### Results for tellurium-doped crystals: change in volume per atom and gap between filled and empty levels

Using VASP, the change in volume per atom and gap between filled and empty levels of 11 tellurium-doped crystals were calculated with HSE06. The results are tabulated below.

\begin{tabular}{lrrrr}
\hline
crystal & crystal structure & defect & change in volume (\%) & gap between filled and empty levels (eV) \\
\hline
CaF2 & fluorite & Te-doped, cell of 24 atoms & 4.780 & 2.637 \\
CuCSN & R3m & Te-doped, cell of 32 atoms & 4.271 & 3.189 \\
SiC & P3m1 & Te-doped, cell of 40 atoms & 2.619 & 0.000 \\
Zn2Si2As3P & C2 & Te-doped, cell of 32 atoms & 2.563 & 0.000 \\
InAs & zinc blende & Te-doped, cell of 32 atoms & 2.169 & 0.000 \\
SnO2 & Pa-3 & Te-doped, cell of 24 atoms & 2.147 & 2.485 \\
MgSe & zinc blende & Te-doped, cell of 54 atoms & 0.946 & 3.442 \\
ScZrAgSe4 & Imma & Te-doped, cell of 56 atoms & 0.667 & 0.990 \\
Mg2Si2AsP3 & C2 & Te-doped, cell of 64 atoms & 0.584 & 0.000 \\
Mo3Se4 & R-3 & Te-doped, cell of 28 atoms & 0.497 & 0.116 \\
WO3 & P4/ncc & Te-doped, cell of 32 atoms & -2.107 & 2.108 \\
\hline
\end{tabular}

No clear relation between the change in volume per atom and the gap between filled and empty levels is seen in this table. A mean gap between filled and empty levels of 0.000 eV is found for the 3 crystals that contain arsenic. For the others, the mean is 1.871 eV.